# Crystals of space group C2/m: net spin moments per atom

This table holds calculated net spin moments per atom for 9 crystals of space group C2/m. The method was PBE, and the program was SIESTA. The crystal structures were relaxed beforehand with PBEsol. Mean atomic mass needs no calculation and is derived from the formula.

```
crystal   net moment per atom (μB)  mean atomic mass (u)
Ni5Pd                        0.593                  66.6
Ni6Pt                        0.604                  78.2
NaVO2                        0.000                  26.5
FeCo2Ni2                     1.437                  58.2
NaFeO2                       0.000                  27.7
NaVS2                        0.000                  34.5
Fe3Ni2                       1.785                  57.0
Co2PtIr                      1.026                 126.3
LiVS2                        0.000                  30.5
```

A larger net spin moment per atom tends to go with a higher mean atomic mass, though not without exceptions. Fe3Ni2 and Ni6Pt go against this tendency. The net spin moment per atom of Fe3Ni2 is 1.785 μB and that of Ni6Pt is 0.604 μB, but the mean atomic mass of Fe3Ni2, 57.0 u, is lower than that of Ni6Pt, 78.2 u. The net spin moment per atom averages 0.000 μB among the 3 crystals that contain vanadium and 0.907 μB among the rest.